# Calculated net spin moment per atom, volume per atom and formation energy of crystals that contain gold

The table below collects the calculated net spin moment per atom, volume per atom and formation energy of 11 crystals that contain gold, obtained with PBE+U in VASP. The mean atomic mass is given by the chemical formula alone and was not calculated.

| crystal | mean atomic mass (u) | net moment per atom (μB) | volume per atom (Å³) | formation energy (eV/atom) |
|---|---|---|---|---|
| Eu3Au4Sn4 (I-43m) | 156 | 1.9 | 28.7 | -0.52 |
| GdIn4Au (Cmcm) | 136 | 0.0 | 25.0 | -0.31 |
| GdIn4AgAu (Pnma) | 132 | 1.0 | 23.7 | -0.30 |
| Gd3Ni2Au (Pnma) | 131 | 3.7 | 22.2 | -0.50 |
| EuAu4As4P2 (C2/c) | 118 | 0.6 | 21.9 | -0.19 |
| CoAu2SiO4 (Pc) | 68 | 0.4 | 14.7 | -1.47 |
| FeAuO3 (Cm) | 60 | 0.0 | 13.5 | -0.89 |
| Sr3VAuO6 (R-3c) | 55 | 0.0 | 14.5 | -2.50 |
| CrAuF4 (P2_1/m) | 54 | 0.5 | 15.8 | -2.07 |
| V2Ni2Au2O11 (C2/m) | 46 | 0.1 | 12.5 | -1.26 |
| Li3Ni2AuO4 (Fddd) | 40 | 0.0 | 11.7 | -1.24 |

Between Li3Ni2AuO4 and Eu3Au4Sn4 lies the full spread in volume per atom, from 11.7 Å³ to 28.7 Å³. Crystals with a higher mean atomic mass mostly have a larger volume per atom as well. Against this tendency, FeAuO3 has a higher mean atomic mass than CrAuF4 (60 u against 54 u) but a smaller volume per atom (13.5 Å³ against 15.8 Å³). For the 5 crystals that contain oxygen, the volume per atom averages 13.4 Å³, whereas the other crystals average 22.9 Å³.